Covered here: 6 crystals that contain aluminium, each with its minimum direct gap, density and mean nearest-neighbour distance as calculated by rMS-RPBEl in VASP 6.6.1.

```
crystal              minimum direct gap (eV)  density (g/cm³)  mean nearest-neighbour distance (Å)
Al3AgAs2Se2 (P-4m2)                      1.4             4.23                                2.485
AlGa4P4N (R3m)                           0.5             3.97                                2.240
Al2BP3 (Imm2)                            1.5             2.48                                2.132
TaAlPb2O6 (P4/mmm)                       1.7             9.55                                2.103
AlN (wurtzite)                           4.4             3.20                                1.901
AlBN2 (P3m1)                             5.2             3.26                                1.653
```

AlBN2 has the largest minimum direct gap in the table, at 5.2 eV, and AlGa4P4N the smallest, at 0.5 eV. Crystals with a larger mean nearest-neighbour distance mostly have a smaller minimum direct gap, though there are exceptions.

For Al3AgAs2Se2 (mean nearest-neighbour distance 2.485 Å, minimum direct gap 1.4 eV) and AlGa4P4N (mean nearest-neighbour distance 2.240 Å, minimum direct gap 0.5 eV), the tendency fails: the larger mean nearest-neighbour distance belongs to Al3AgAs2Se2, yet its minimum direct gap is larger. Averaged over the 3 crystals that contain nitrogen, the minimum direct gap is 3.4 eV. For the rest, it is 1.5 eV.